# How crystals that contain sulfur compare in band gap and effective hole mass

For 13 crystals that contain sulfur, we calculated the band gap and effective hole mass. The calculations used WC and were carried out in FLEUR MaX-R8.1. The crystal structures were relaxed beforehand with PBEsol.

| crystal | structure | band gap (eV) | hole mass (mₑ) |
|---|---|---|---|
| Mg3Te2S | P-3m1 | 0.46 | 0.323 |
| CsKS | P4/nmm | 2.39 | 1.634 |
| SrPb3Se2S2 | R-3m | 0.68 | 0.198 |
| MgCdHgS3 | P3m1 | 0.67 | 0.249 |
| MgS | wurtzite | 3.30 | 0.680 |
| BaCa2S3 | P-3m1 | 1.88 | 0.483 |
| Sr4TeS3 | Pm-3m | 2.03 | 0.409 |
| LiAuS2 | Pnnm | 0.91 | 1.012 |
| Ba2TeS | P4/mmm | 1.59 | 0.380 |
| NaCuS | P4/nmm | 0.34 | 0.280 |
| CuAg3S2 | Ibam | 0.70 | 1.007 |
| MgZnHgS3 | P3m1 | 0.79 | 0.341 |
| ZnBeS2 | P-4m2 | 2.93 | 0.434 |

The effective hole mass is largest for CsKS (1.634 mₑ) and smallest for SrPb3Se2S2 (0.198 mₑ). As a rule, the effective hole mass is larger where the band gap is larger. The tendency does not hold for Sr4TeS3 and CuAg3S2. Of the two, Sr4TeS3 has the larger band gap, at 2.03 eV compared with 0.70 eV. But its effective hole mass of 0.409 mₑ is smaller than the 1.007 mₑ of CuAg3S2. The tendency also breaks down for ZnBeS2 and LiAuS2. With 2.93 eV, ZnBeS2 has a larger band gap than LiAuS2, which has 0.91 eV. Even so, the effective hole mass of ZnBeS2 is smaller, at 0.434 mₑ versus 1.012 mₑ.